## Entropy at 298 K, mean nearest-neighbour distance and Debye temperature for a set of crystals that contain rhodium

Using UPET 0.3.1 with PET-OMAD-S, we calculated the entropy at 298 K, mean nearest-neighbour distance and Debye temperature of 16 crystals that contain rhodium. Here are the numbers. We list the mean atomic mass for reference. It is taken from the formula rather than computed.

| crystal | structure | entropy at 298 K (J/(K·mol of atoms)) | mean atomic mass (u) | mean nearest-neighbour distance (Å) | elastic Debye temperature (K) |
|---|---|---|---|---|---|
| RhIr | P4/mmm | 32.13 | 147.56 | 2.69 | 480.3 |
| PtRh3 | Cu3Au type | 31.88 | 125.95 | 2.69 | 449.5 |
| Ag3Rh | Cu3Au type | 38.98 | 106.63 | 2.82 | 238.0 |
| TiTaRh6 | Fm-3m | 31.12 | 105.78 | 2.70 | 461.9 |
| PdRh | P4/mmm | 32.83 | 104.66 | 2.70 | 397.6 |
| LuRh3B | Pm-3m | 32.74 | 98.90 | 2.23 | 346.0 |
| YRh2 | cubic Laves | 36.46 | 98.24 | 2.78 | 346.5 |
| Al3PtRhIr | P4mm | 29.97 | 95.19 | 2.59 | 354.8 |
| NiRh3 | P-6m2 | 30.59 | 91.86 | 2.57 | 441.2 |
| ScRh3 | Cu3Au type | 32.81 | 88.42 | 2.74 | 389.4 |
| LaRh2Si2 | I4/mmm | 29.11 | 80.18 | 2.55 | 399.0 |
| Mg4AuRh3 | Im-3m | 30.43 | 75.37 | 2.70 | 339.8 |
| Sc2AgRh | P4/mmm | 36.58 | 75.17 | 2.84 | 311.2 |
| ScRh3B | Pm-3m | 28.01 | 72.90 | 2.20 | 451.5 |
| BeAl2Rh3 | P-3m1 | 24.56 | 61.95 | 2.49 | 496.2 |
| Li2InRh | F-43m | 29.12 | 57.90 | 2.70 | 270.3 |

The entropy at 298 K is highest for Ag3Rh (38.98 J/(K·mol of atoms)) and lowest for BeAl2Rh3 (24.56 J/(K·mol of atoms)). On the whole, the mean nearest-neighbour distance goes up with the entropy at 298 K: where the entropy at 298 K is higher, the mean nearest-neighbour distance is mostly larger too. The trend does not hold for LuRh3B and Li2InRh. The entropy at 298 K is 32.74 J/(K·mol of atoms) for LuRh3B and 29.12 J/(K·mol of atoms) for Li2InRh, while the mean nearest-neighbour distance is 2.23 Å for LuRh3B, which is smaller than the 2.70 Å of Li2InRh.